# Data brief: minimum direct gap, formation energy and effective hole mass of crystals that contain antimony

This brief covers 12 crystals that contain antimony. For each, it gives minimum direct gap, formation energy and effective hole mass. The values come from PBEsol calculations run in VASP.

```
crystal       structure  minimum direct gap (eV)  formation energy (eV/atom)  hole mass (mₑ)
Li4YSbO6             C2                    3.769                      -2.318            1.68
PbSbAsO6           P312                    2.395                      -1.438            0.64
Ga5SbP4             I-4                    1.353                      -0.323            0.18
InB4Sb4P            I-4                    1.074                       0.332            0.24
TaBiSb2O10         Amm2                    1.057                      -1.435            3.02
CsMgSb           P4/nmm                    0.837                      -0.604            0.49
Al2InSb3           Imm2                    0.799                      -0.096            0.13
ScSbSe3             R3m                    0.753                      -0.509            0.41
Ga3SbP2            Imm2                    0.643                      -0.269            0.13
Co2SbAsSe2         P2_1                    0.571                      -0.389            0.42
Al2Ga4SbAs4P         C2                    0.566                      -0.317            0.12
Al2Ga2SbP3           Pm                    0.528                      -0.362            0.20
```

- The effective hole mass spans from 0.12 mₑ for Al2Ga4SbAs4P to 3.02 mₑ for TaBiSb2O10.
- Sorting by effective hole mass roughly reverses the order by formation energy. The crystals with a larger effective hole mass mostly show a lower formation energy.
- The trend fails for InB4Sb4P and Al2Ga4SbAs4P. By effective hole mass, InB4Sb4P is ahead: 0.24 mₑ against 0.12 mₑ. By formation energy, the result is higher for InB4Sb4P: 0.332 eV/atom against -0.317 eV/atom.
- Split the table by whether the crystals contain oxygen. The 3 that do average 1.78 mₑ in effective hole mass. The rest average 0.26 mₑ.